Data for point defects in crystals that contain silver: change in volume per atom and distance to the site's neighbours

In the table below, 13 point defects in crystals that contain silver are listed together with their change in volume per atom and distance to the site's neighbours, which were calculated with PET-MAD-S 1.6 using UPET 0.3.1.

| crystal | crystal structure | defect | change in volume (%) | mean distance to neighbours (Å) |
|---|---|---|---|---|
| MgAg | R-3m | 6.25% Zn | -1.393 | 2.926 |
| Al2AgPd | Heusler | 25% Si | 0.044 | 2.701 |
| Zn2Ag3 | R-3m | Mg-doped, cell of 35 atoms | 0.745 | 2.861 |
| AgBF5 | P4/n | 2.5% O | -0.189 | 1.898 |
| ScAg2 | I4/mmm | 20% Hf | -0.372 | 2.914 |
| Ag3O4 | P2_1/c | 16.7% Au | 1.563 | 2.000 |
| CuAgS | Cmcm | Pb-doped, cell of 24 atoms | 0.335 | 2.963 |
| Li2AlAg | F-43m | Pb-doped, cell of 32 atoms | 2.733 | 2.840 |
| AgO | P4_2/mmc | 12.5% N | -0.898 | 2.100 |
| AgCl | R-3m | 6.25% S, −3% biaxial strain in the (111) plane | 0.434 | 2.552 |
| AgIrSi2 | Pmn2_1 | 25% Co | -2.272 | 2.628 |
| Cu3Ag3Sn2 | Pmm2 | 12.5% In | 0.584 | 2.903 |
| AlCu2Ag2 | R3m | 14.3% Si | -0.374 | 2.722 |

Within this table, the distance to the site's neighbours gives no clear indication of the change in volume per atom.